# Electron affinity, minimum direct gap, surface energy and ionisation energy, calculated for films with (100) faces that contain oxygen

Using PBEsol in GPAW, the electron affinity, minimum direct gap, surface energy and ionisation energy were calculated for 8 films with (100) faces that contain oxygen, and the results are tabulated below.

\begin{tabular}{lrrrrrr}
\hline
crystal & crystal structure & film & electron affinity (eV) & minimum direct gap (eV) & surface energy (J/m²) & ionisation energy (eV) \\
\hline
ZrHfO4(100) & I-4m2 & 4.0 Å & 2.9 & 4.74 & 0.909 & 7.39 \\
HfTiO4(100) & P2\_1 & 4.9 Å & 4.6 & 2.79 & 1.322 & 7.37 \\
NbPO5(100) & P4/nmm & 16.1 Å & 5.3 & 2.59 & 1.235 & 7.65 \\
AlInO3(100) & C2/m & 18.9 Å & 4.2 & 2.58 & 0.503 & 6.71 \\
SnPbOF2(100) & Pmmn & 11.9 Å & 3.4 & 2.48 & 0.277 & 5.88 \\
ScInO3(100) & C2/m & 5.7 Å & 4.2 & 2.06 & 0.992 & 6.17 \\
NaAgO2(100) & C2/m & 8.4 Å & 4.8 & 1.08 & 0.256 & 5.45 \\
Mg4ZnO5(100) & C2/m & 17.2 Å & 4.1 & 0.27 & 3.120 & 4.32 \\
\hline
\end{tabular}

Of all the entries, NbPO5(100) has the highest ionisation energy, at 7.65 eV. The lowest ionisation energy, 4.32 eV, is found for Mg4ZnO5(100). The ionisation energy and the minimum direct gap broadly move together: crystals with a higher ionisation energy generally have a larger minimum direct gap. NbPO5(100) and ZrHfO4(100) run against this: NbPO5(100) has the higher ionisation energy (7.65 eV against 7.39 eV), yet its minimum direct gap is smaller, 2.59 eV against 4.74 eV.